Listed are 12 crystals of four elements together with their minimum direct gaps. The numbers come from calculations with HSE06@PBE, run in GPAW. All structures had already been relaxed with r2SCAN+D3(BJ). The calculations here used those structures. The mean atomic mass is not a calculated result. It follows directly from the formula.

| crystal | mean atomic mass (u) | minimum direct gap (eV) |
|---|---|---|
| LiH3CO3 (Pna2_1) | 8.75 | 7.3 |
| LiH3Se3C (Pna2_1) | 32.36 | 3.0 |
| Pt2Sn2SeS7 (Cm) | 77.58 | 2.2 |
| W3MoSeS7 (Pm) | 79.24 | 2.1 |
| ZrSnSe3S (P3m1) | 79.82 | 1.8 |
| AgBiCl2O (Cmcm) | 80.75 | 2.7 |
| Ag2Bi2SO3 (Imm2) | 89.22 | 1.0 |
| In4TeSeS2 (Cm) | 91.25 | 1.2 |
| ZrHf2Se5S (Cm) | 97.24 | 1.6 |
| W2TeSe2S (P3m1) | 114.21 | 1.2 |
| W2Te2SeS (P3m1) | 122.32 | 1.5 |
| Bi2Sb2Te5Se (C2/m) | 137.85 | 0.4 |

The minimum direct gap and the mean atomic mass tend to move in opposite directions in this table. A crystal with a larger minimum direct gap will most often have a lower mean atomic mass. A few may break the pattern. Here is a case that breaks the rule. W2Te2SeS has a minimum direct gap of 1.5 eV, Ag2Bi2SO3 one of 1.0 eV. So the minimum direct gap is larger for W2Te2SeS. Its mean atomic mass is 122.32 u, though, and that is higher than 89.22 u for Ag2Bi2SO3. The mean minimum direct gap is 1.7 eV for the 9 crystals that contain selenium. It is 3.7 eV for the others in the table. Which crystal has the largest minimum direct gap? It is LiH3CO3, at 7.3 eV. The smallest belongs to Bi2Sb2Te5Se, at 0.4 eV.